**Computed band gap and mean nearest-neighbour distance for a set of crystals that contain oxygen**

The table lists the band gap and mean nearest-neighbour distance of 14 crystals that contain oxygen. We calculate all values with r2SCAN+rVV10 in the unnamed code.

```
crystal               band gap (eV)  mean nearest-neighbour distance (Å)
PH20C20S12O4F6 (P-1)            0.0                               1.3269
SiO2 (rutile)                   6.6                               1.7593
TiZn4SiO8 (F-43m)               3.3                               1.8342
Ni3CuO4 (Fmmm)                  0.0                               1.8668
TaInO4 (P2/c)                   4.3                               1.9590
BaCo2O3 (Cmmm)                  0.0                               1.9824
SrRu2O6 (P-31m)                 0.0                               1.9918
PdIrO2 (R-3m)                   0.0                               2.0143
CuPb2TeO6 (I4/m)                1.0                               2.0821
HfO2 (CdI2 type)                4.9                               2.0960
Ba2TiSnO6 (P4mm)                3.2                               2.1335
TiSnPb2O6 (Fm-3m)               3.1                               2.1358
Ba2HfTiO6 (P4mm)                2.9                               2.1375
Ge2Sb2O5 (P-3m1)                0.0                               2.2799
```

The entries do not reveal a consistent dependence of the mean nearest-neighbour distance on the band gap.